### Table: formation energy and mean nearest-neighbour distance of crystals that contain germanium

Listed below are the formation energy and mean nearest-neighbour distance of 9 crystals that contain germanium, as calculated with SevenNet-l3i5 in SevenNet 0.13.0.

| crystal | structure | formation energy (eV/atom) | mean nearest-neighbour distance (Å) |
|---|---|---|---|
| SiGeO4 | P2 | -2.1884 | 1.67 |
| CaGe2O5 | C2/c | -2.0729 | 1.86 |
| GeO2 | I4_1/amd | -1.5430 | 1.89 |
| TiGeO4 | P-42_1m | -2.2780 | 1.92 |
| Ba2GeSnO6 | P4/mmm | -2.1296 | 2.16 |
| Ni6Ir2Si7Ge | Pm | -0.5340 | 2.33 |
| RhGe | Pnma | -0.5628 | 2.49 |
| Zr2Hf2Si3Ge | Pm | -0.8409 | 2.61 |
| WGe | Pmma | 0.2856 | 2.71 |

The mean nearest-neighbour distance is largest for WGe (2.71 Å) and smallest for SiGeO4 (1.67 Å). Crystals with a higher formation energy mostly have a larger mean nearest-neighbour distance as well.

An exception: CaGe2O5 has a formation energy of -2.0729 eV/atom and TiGeO4 one of -2.2780 eV/atom, so the formation energy of CaGe2O5 is higher. Even so, the mean nearest-neighbour distance of CaGe2O5 (1.86 Å) is smaller than that of TiGeO4 (1.92 Å). Compare GeO2 with Ba2GeSnO6 as well: with -1.5430 eV/atom against -2.1296 eV/atom, GeO2 has the higher formation energy, but with 1.89 Å against 2.16 Å, its mean nearest-neighbour distance is smaller.